For 8 crystals that contain silicon, the band gaps were calculated with MGGAC, using VASP, and are summarised in the table. Relaxation of the structures had been carried out beforehand with HSE06. The column of mean atomic mass is derived from the chemical formula alone.

```
crystal     structure  band gap (eV)  mean atomic mass (u)
CoAg2SiTe4        I-4           0.87                   102
CdCu2SiTe4      I-42m           1.25                    97
ZnAg2SiTe4        I-4           1.78                   102
MgAg2SiTe4        I-4           1.89                    97
Al3Si5N9O        Pbcm           2.26                    20
Zn2SiO4         I-42d           3.57                    32
LaYSi2O7         C2/c           5.53                    36
LaYSi2O7           C2           5.68                    36
```

Crystals with a higher mean atomic mass tend to have a smaller band gap, though not without exceptions. One departure from this is found for LaYSi2O7 (C2) compared with Al3Si5N9O. The mean atomic mass is higher for LaYSi2O7 (C2) (36 u against 20 u), but the band gap is larger (5.68 eV against 2.26 eV). A mean band gap of 1.45 eV is obtained for the 4 crystals that contain tellurium, compared with 4.26 eV for the rest. For LaYSi2O7 (C2), a band gap of 5.68 eV is obtained, the largest in the table. The smallest, 0.87 eV, is obtained for CoAg2SiTe4.